### Crystals that contain germanium, with calculated mean nearest-neighbour distances

The data cover 20 crystals that contain germanium. Their mean nearest-neighbour distances were computed in MACE 0.3.16 at the MACE-MPA-0 level. No calculation was needed for the mean atomic mass. The formula determines it.

```
crystal              mean nearest-neighbour distance (Å)  mean atomic mass (u)
Li4Mg2SiGeO8 (Pm)                                  1.818                  19.1
Ti2SiGeO8 (C2)                                     1.714                  27.0
Si4GeC3 (Cm)                                       1.965                  27.6
KAlGeO4 (P31c)                                     1.938                  29.0
SiGeCSO (Cc)                                       1.825                  32.2
HfSi2GeO8 (P2_1)                                   1.688                  36.3
Si3Ge (Pm)                                         2.377                  39.2
HfSiGe2O8 (Pmmm)                                   1.884                  40.0
HfTiGe2O6 (Amm2)                                   1.921                  46.8
Ti3NiPd2Ge3 (Amm2)                                 2.499                  70.3
MnAu2GeS4 (I-42m)                                  2.352                  81.2
TiTaVGe3 (Imm2)                                    2.528                  82.9
YInGeSe4 (I-4m2)                                   2.821                  84.6
Al3Pd2Pt2Ge (P1)                                   2.592                  94.6
Pd2Ge (P6_3/mmc)                                   2.614                  95.2
NiPd2IrGe2 (P-4m2)                                 2.453                 101.5
NiPd2IrGe2 (P4/nmm)                                2.440                 101.5
CsGeI3 (Pnma)                                      3.177                 117.2
Zr4Hf3Ge (Pmm2)                                    3.007                 121.6
Ir8SiGe3 (Pmm2)                                    2.484                 148.6
```

In most cases, the crystal with the higher mean atomic mass also has the larger mean nearest-neighbour distance. Some pairs break this pattern. Ir8SiGe3 and YInGeSe4 form an exception. The mean atomic mass of Ir8SiGe3 is 148.6 u, against 84.6 u for YInGeSe4. The mean nearest-neighbour distance of Ir8SiGe3 is 2.484 Å, which is smaller than the 2.821 Å of YInGeSe4. Likewise, NiPd2IrGe2 (P4/nmm) runs against the tendency when compared with TiTaVGe3. Its mean atomic mass of 101.5 u is higher than the 82.9 u of TiTaVGe3. Its mean nearest-neighbour distance of 2.440 Å is smaller than the 2.528 Å of TiTaVGe3. The largest value of the mean nearest-neighbour distance is 3.177 Å, for CsGeI3. The smallest is 1.688 Å, for HfSi2GeO8.